**Table: formation energy, density and mean nearest-neighbour distance of crystals of space group C2/m**

The table lists formation energy, density and mean nearest-neighbour distance for 18 crystals of space group C2/m, calculated with PET-OMat-S in UPET 0.3.1.

\begin{tabular}{lrrr}
\hline
crystal & formation energy (eV/atom) & density (g/cm³) & mean nearest-neighbour distance (Å) \\
\hline
AgPS3 & -0.180 & 3.130 & 2.16 \\
Al6Ga & 0.014 & 3.286 & 2.85 \\
Al6In & 0.081 & 3.598 & 2.85 \\
Nb3Al8 & -0.361 & 4.598 & 2.73 \\
KScGa8 & -0.184 & 5.161 & 2.69 \\
Pt2MoSnS8 & -0.356 & 5.396 & 2.43 \\
Ag2IBr & -0.357 & 6.464 & 2.89 \\
Cd2TeSe & -0.378 & 6.686 & 2.81 \\
Ni2BC & 0.172 & 7.073 & 1.78 \\
Al3Pt & -0.496 & 7.362 & 2.58 \\
Nb2CN & -0.754 & 7.789 & 2.22 \\
Pb7TeSe6 & -0.541 & 7.912 & 3.11 \\
VMo3N2 & -0.451 & 8.547 & 2.05 \\
Hg4Te2SeS & 0.018 & 9.275 & 2.90 \\
Ta2VC3 & -0.554 & 11.727 & 2.17 \\
NiCu2Pt & -0.098 & 12.578 & 2.55 \\
Ag3W5 & 0.638 & 15.554 & 2.65 \\
Ta6Mo & -0.057 & 15.681 & 2.80 \\
\hline
\end{tabular}

Pb7TeSe6 has the largest mean nearest-neighbour distance (3.11 Å), Ni2BC the smallest (1.78 Å). This table shows no consistent relation between the formation energy and the mean nearest-neighbour distance.